Listed here are 6 crystals of space group P4/nmm that contain oxygen with their band gaps. The values were calculated with PBE0@PBE, using GPAW 26.7.0. Before these calculations, the structures were relaxed with PBE+D3(BJ). Mean atomic masses are derived from the formulae, not from the calculations.

```
crystal	band gap (eV)	mean atomic mass (u)
LiHO	6.9	7.98
SnPbO2	1.7	89.48
BiClO	4.3	86.81
BiBrO	3.7	101.63
YIO	5.2	77.27
BiIO	3.1	117.29
```

The mean atomic mass and the band gap broadly move in opposite directions: where the former is higher, the latter is usually smaller. One exception is BiBrO: its mean atomic mass of 101.63 u is higher than the 89.48 u of SnPbO2, but its band gap, 3.7 eV, is larger than that of SnPbO2, 1.7 eV. In this table the largest band gap belongs to LiHO (6.9 eV) and the smallest to SnPbO2 (1.7 eV). The band gap decreases steadily along the series BiClO 4.3 eV, BiBrO 3.7 eV, BiIO 3.1 eV, in which one element is replaced by the next below it in its group.